This page collects the elastic constant C44, lattice parameter a and Poisson's ratio of 9 crystals of the Cu3Au type that contain platinum, as calculated with SevenNet-l3i5 in SevenNet 0.13.0.

```
crystal  C44 (GPa)  a (Å)  Poisson's ratio
PtW3        114.04  3.998             0.40
Pt3Pb        42.26  4.135             0.39
InPt3        59.86  4.054             0.38
GaPt3        68.08  3.946             0.37
ZrPt3        72.78  4.055             0.36
TiPt3        81.57  3.951             0.36
Mn3Pt       127.00  3.672             0.36
FePt3       127.11  3.897             0.35
Ni3Pt       101.62  3.649             0.34
```

Of all the entries, PtW3 comes out with the highest Poisson's ratio (0.40) and Ni3Pt with the lowest Poisson's ratio (0.34). Broadly speaking, crystals whose Poisson's ratio is higher mostly have a larger lattice parameter a too. Comparing PtW3 and ZrPt3 shows an exception. The Poisson's ratio is higher for PtW3 (0.40) than for ZrPt3 (0.36). The lattice parameter a, however, is smaller for PtW3 (3.998 Å) than for ZrPt3 (4.055 Å).